### Band gaps for a set of crystals of space group I-42d

This table gives the band gaps for 20 crystals of space group I-42d. The values come from calculations with HSE06, done in VASP 6.6.1. The structures used here come from an earlier relaxation with r2SCAN. The mean atomic mass follows directly from the formula. No calculation is needed for it.

| crystal | band gap (eV) | mean atomic mass (u) |
|---|---|---|
| SiTe2 | 1.75 | 94 |
| GaCuS2 | 2.18 | 49 |
| AlCuTe2 | 2.18 | 86 |
| InCuSe2 | 0.77 | 84 |
| CdGeP2 | 1.71 | 62 |
| ZrSe2 | 2.41 | 83 |
| Mg2TeSe | 3.22 | 64 |
| TlCuSe2 | 0.00 | 106 |
| CuPN2 | 3.33 | 31 |
| BeGeN2 | 4.47 | 27 |
| In2BiAs | 0.00 | 128 |
| BeSnP2 | 1.67 | 47 |
| MgGeN2 | 3.98 | 31 |
| InAgS2 | 1.49 | 72 |
| SnS2 | 3.02 | 61 |
| CdZnS2 | 2.62 | 60 |
| CuBiS2 | 0.72 | 84 |
| GaAuS2 | 1.05 | 83 |
| In2AsP | 0.86 | 84 |
| Hf2InPt2Sb | 1.20 | 164 |

The band gap and the mean atomic mass tend to move in opposite directions. Where the band gap is larger, the mean atomic mass is mostly lower. SiTe2 and GaAuS2 go against this tendency. The band gap of SiTe2 is larger, 1.75 eV against 1.05 eV. Yet its mean atomic mass is higher, 94 u against 83 u. ZrSe2 is another exception. Its band gap is larger than that of BeSnP2, at 2.41 eV against 1.67 eV. Yet its mean atomic mass is higher, at 83 u against 47 u. The mean band gap is 3.93 eV for the 3 crystals that contain nitrogen. It is 1.58 eV for the remaining crystals.